### Crystals that contain cadmium, computed densities of states near the Fermi level

The table lists the densities of states near the Fermi level of 6 crystals that contain cadmium, calculated with revPBE in PySCF 2.15.1. Structures: relaxed with PBEsol before these calculations. Unlike the other columns, the mean atomic mass follows directly from the formula.

\begin{tabular}{lrrr}
\hline
crystal & structure & DOS within 0.2 eV of the Fermi level (states/eV per atom) & mean atomic mass (u) \\
\hline
Cd3SnS4 & P4/mmm & 0.103 & 73.0 \\
Cd3SnSe4 & P4/mmm & 0.146 & 96.5 \\
Cd3Te2S & P-3m1 & 0.260 & 104.1 \\
Cd3SnTe4 & P4/mmm & 0.262 & 120.8 \\
Cd3Au & Cu3Au type & 0.285 & 133.6 \\
La2CdPd4Pb & P-3m1 & 0.582 & 127.9 \\
\hline
\end{tabular}

Where the density of states near the Fermi level is higher, the mean atomic mass is usually higher too. Compare La2CdPd4Pb and Cd3Au: density of states near the Fermi level 0.582 states/eV per atom against 0.285 states/eV per atom, mean atomic mass 127.9 u against 133.6 u. Despite the higher density of states near the Fermi level, La2CdPd4Pb has the lower mean atomic mass. Cd3SnS4 0.103 states/eV per atom, Cd3SnSe4 0.146 states/eV per atom, Cd3SnTe4 0.262 states/eV per atom: one element replaced down the group, the density of states near the Fermi level up at each step. For La2CdPd4Pb the density of states near the Fermi level is 0.582 states/eV per atom, the highest density of states near the Fermi level listed. For Cd3SnS4 it is 0.103 states/eV per atom, the lowest density of states near the Fermi level listed. Mean density of states near the Fermi level: 0.170 states/eV per atom for the 3 crystals that contain tin, 0.376 states/eV per atom for the rest.